## Comparison of crystals of space group Cmm2 by density, maximum atomic spin moment, formation energy and volume per atom

This entry collects 8 crystals of space group Cmm2. For each one, the density, maximum atomic spin moment, formation energy and volume per atom were calculated with PBEsol, and the runs were done in VASP 6.6.1.

| crystal | density (g/cm³) | max. spin moment of an atom (μB) | formation energy (eV/atom) | volume per atom (Å³) |
|---|---|---|---|---|
| HfTi2NbO8 | 6.107 | 0.28 | -3.13 | 11.2 |
| HfTiNb2O8 | 6.458 | 0.49 | -2.99 | 11.6 |
| HfTi2VO8 | 5.868 | 0.88 | -3.05 | 10.7 |
| Hf2NbVO8 | 7.499 | 1.68 | -3.08 | 11.6 |
| VFe7B4 | 7.739 | 1.70 | -0.41 | 8.7 |
| Fe7NiB4 | 7.918 | 1.86 | -0.36 | 8.6 |
| MnFe2PdB2 | 8.591 | 2.04 | -0.22 | 9.5 |
| Ti2Cr2CN3 | 5.910 | 2.05 | -1.05 | 8.9 |

The density spans a range from 5.868 g/cm³ for HfTi2VO8 up to 8.591 g/cm³ for MnFe2PdB2, which mark the lowest and highest values in the set. There is a general tendency for a higher formation energy to go with a higher density. Do not expect it to hold for every pair. A case that breaks the pattern is Ti2Cr2CN3. Its formation energy of -1.05 eV/atom is higher than the -3.08 eV/atom of Hf2NbVO8, and yet its density, at 5.910 g/cm³, is lower than the 7.499 g/cm³ of Hf2NbVO8. Although the formation energy of HfTi2VO8 (-3.05 eV/atom) nearly matches that of Hf2NbVO8 (-3.08 eV/atom), the density of HfTi2VO8 is 5.868 g/cm³, well away from the 7.499 g/cm³ of Hf2NbVO8. The 4 crystals that contain titanium have a mean density of 6.086 g/cm³. The others average 7.937 g/cm³.